Formation energy, density and volume per atom of crystals of three elements

For 13 crystals of three elements, the formation energy, density and volume per atom were calculated with PET-OMat-S using UPET 0.3.1, and the results are collected in the table below. Mean atomic masses are included for reference. They are fixed by the composition and do not come from the calculations.

```
crystal	structure	formation energy (eV/atom)	mean atomic mass (u)	density (g/cm³)	volume per atom (Å³)
Fe8Co3Ni	Pm-3m	0.48	57	6.931	13.62
Cu2BiS3	P2_1/c	-0.21	72	5.412	22.11
NiPd3Si8	Pm-3m	-0.24	50	5.351	15.58
TaNb4N5	C2/m	-0.94	62	9.326	11.09
InAg6Sn	P4/mmm	-0.03	110	9.508	19.23
ScTaAl2	Pmn2_1	-0.19	70	6.190	18.77
Li2GaAu	F-43m	-0.53	70	7.675	15.17
Cd2SeS	P4/nmm	-0.49	84	6.242	22.34
Al2NiRh	P3m1	-0.27	54	6.460	13.85
Zr3NbN4	Cmmm	-1.60	53	7.412	11.83
CoPdSi2	P2_1	-0.41	55	7.308	12.58
Ag8SeS3	Pm-3m	-0.01	87	6.918	20.76
GaAgSi	half-Heusler	0.18	69	5.985	19.02
```

The volume per atom ranges from 11.09 Å³ for TaNb4N5 up to 22.34 Å³ for Cd2SeS. The volume per atom and the mean atomic mass broadly rise together: entries whose volume per atom is larger mostly have a mean atomic mass that is higher too. An exception is NiPd3Si8 compared with TaNb4N5: although the volume per atom of NiPd3Si8 is larger (15.58 Å³ against 11.09 Å³), its mean atomic mass is lower (50 u against 62 u).